Calculated work function and density of states near the Fermi level of films with (110) faces

We calculated the work function and density of states near the Fermi level of 17 films with (110) faces with LDA in Quantum ESPRESSO. The results are collected in the table. The geometries were taken from an earlier relaxation with PBEsol.

| crystal | crystal structure | film | work function (eV) | DOS within 0.2 eV of the Fermi level (states/eV per atom) |
|---|---|---|---|---|
| BeNi(110) | CsCl type | 11.0 Å | 5.445 | 0.41 |
| NiPt2IrSi4(110) | – | 9 Å, Ir at the surface | 5.248 | 0.34 |
| W(110) | – | 9 Å, W at the surface | 5.074 | 0.72 |
| Al2NiRu(110) | P4/mmm | 6.3 Å | 5.064 | 0.49 |
| Rh(110) | fcc | 13.4 Å | 5.044 | 1.50 |
| TaW(110) | – | 9 Å, Ta at the surface | 4.973 | 0.61 |
| CuTe(110) | rock salt | 9.5 Å | 4.905 | 0.47 |
| Cu(110) | fcc | 11.3 Å | 4.737 | 0.29 |
| NiW(110) | – | 9 Å, W at the surface | 4.710 | 0.92 |
| WSiGe(110) | I4mm | 9.2 Å | 4.659 | 0.60 |
| ZrRu(110) | CsCl type | 18.3 Å | 4.430 | 0.53 |
| TaVC2(110) | P4/mmm | 10.8 Å | 4.222 | 0.53 |
| TiMoN(110) | I4_1md | 5.9 Å | 3.841 | 0.96 |
| ScN(110) | rock salt | 11.1 Å | 3.494 | 0.08 |
| TiN(110) | rock salt | 8.9 Å | 3.466 | 0.38 |
| ZrSi2(110) | Cmcm | 7.1 Å | 3.399 | 0.42 |
| LaH2(110) | fluorite | 5.9 Å | 2.184 | 0.40 |

Within this set, knowing the work function of a crystal says little about its density of states near the Fermi level. Although the work function of W(110) (5.074 eV) is close to that of Rh(110) (5.044 eV), their density of states near the Fermi level differs clearly: 0.72 states/eV per atom against 1.50 states/eV per atom.